Calculated values of the band gap, longitudinal speed of sound, shear modulus and Debye temperature for 6 crystals of space group Pc are summarized below. The calculations used PBE as implemented in VASP.

```
crystal    band gap (eV)  longitudinal speed of sound (km/s)  shear modulus (GPa)  elastic Debye temperature (K)
HfGeO4              3.40                                 6.2                 88.9                         498.85
Fe2SbAsS2           0.61                                 6.3                100.9                         513.90
TaNbN2              0.48                                 7.5                242.5                         681.32
Ta2AsP              0.00                                 5.4                110.5                         399.17
TaNbAsP             0.00                                 5.9                106.6                         435.29
HfVO4               0.00                                 6.4                 84.5                         504.79
```

A higher Debye temperature is mostly accompanied by a higher longitudinal speed of sound in this set, though not in every case. An example that departs from the trend is Fe2SbAsS2. Its Debye temperature of 513.90 K lies above the 504.79 K of HfVO4, yet its longitudinal speed of sound is lower: 6.3 km/s against 6.4 km/s.

The highest longitudinal speed of sound in the table belongs to TaNbN2 (7.5 km/s), and the lowest to Ta2AsP (5.4 km/s). Averaged over the 3 crystals that contain arsenic, the longitudinal speed of sound is 5.9 km/s. For the remaining crystals, the average is 6.7 km/s.